### The band gap, density and mean nearest-neighbour distance of crystals that contain tellurium from calculation

Below are the band gap, density and mean nearest-neighbour distance of 18 crystals that contain tellurium, all calculated with PBEsol+D3 using GPAW.

```
crystal      structure  band gap (eV)  density (g/cm³)  mean nearest-neighbour distance (Å)
Al2TeSe           P3m1           0.80            4.025                                 2.54
Sb2Te3            R-3m           0.00            6.827                                 3.01
Zn4Te2SeS        P-42m           0.99            5.557                                 2.42
GaInTe2          P-3m1           0.00            5.820                                 2.66
BeTe       zinc blende           1.79            5.225                                 2.42
HgTe       zinc blende           0.00            8.162                                 2.79
Ga2TeSe           P3m1           0.27            5.469                                 2.49
TeSO6              R-3           1.51            5.643                                 1.70
Hg4Te2SeS        P-42m           0.00            8.161                                 2.62
InTe              C2/m           0.00            6.860                                 2.83
Mg4Te2SeS        P-42m           1.76            3.472                                 2.55
ZnTe       zinc blende           1.41            5.931                                 2.60
Hg2TeS            P3m1           0.00            8.057                                 2.59
Mg3Te2Se         I-4m2           2.20            3.770                                 2.66
Cd3Te2Se         I-4m2           0.58            6.029                                 2.70
InTe          P6_3/mmc           0.18            5.941                                 2.78
ZnTe          wurtzite           1.46            5.936                                 2.60
Ga2TeSe          P-3m1           0.34            5.452                                 2.49
```

Crystals with a higher density mostly have a smaller band gap. An exception to this is ZnTe (wurtzite). Its density (5.936 g/cm³) is higher than that of Ga2TeSe (P3m1) (5.469 g/cm³), yet its band gap (1.46 eV) is larger than the 0.27 eV of Ga2TeSe (P3m1). The 3 crystals that contain mercury have a mean band gap of 0.00 eV, the others a mean of 0.89 eV.